Shear modulus and Poisson's ratio of crystals that contain indium

The shear modulus and Poisson's ratio shown here were calculated for 8 crystals that contain indium with UPET 0.3.1 at the PET-OMAD-S+D3(BJ) level.

| crystal | structure | shear modulus (GPa) | Poisson's ratio |
|---|---|---|---|
| YSc2InN4 | Cmmm | 123.20 | 0.238 |
| Y3Sc2InN6 | P-3m1 | 119.00 | 0.234 |
| Y2Al3In3N8 | R-3m | 108.58 | 0.269 |
| AlGa7In4As6P6 | P1 | 33.96 | 0.295 |
| AlGaIn4P6 | P3m1 | 32.52 | 0.308 |
| Al2In4B2Sb3As5 | Pm | 28.84 | 0.309 |
| GaInSb2 | P-4m2 | 23.21 | 0.300 |
| In2SbP | P3m1 | 19.73 | 0.337 |

The highest Poisson's ratio belongs to In2SbP with 0.337, the lowest Poisson's ratio to Y3Sc2InN6 with 0.234. In general, the Poisson's ratio decreases as the shear modulus increases, though not in every case. The trend does not always hold. YSc2InN4 has a higher shear modulus than Y3Sc2InN6 (123.20 GPa against 119.00 GPa), yet its Poisson's ratio is higher: 0.238 compared with 0.234.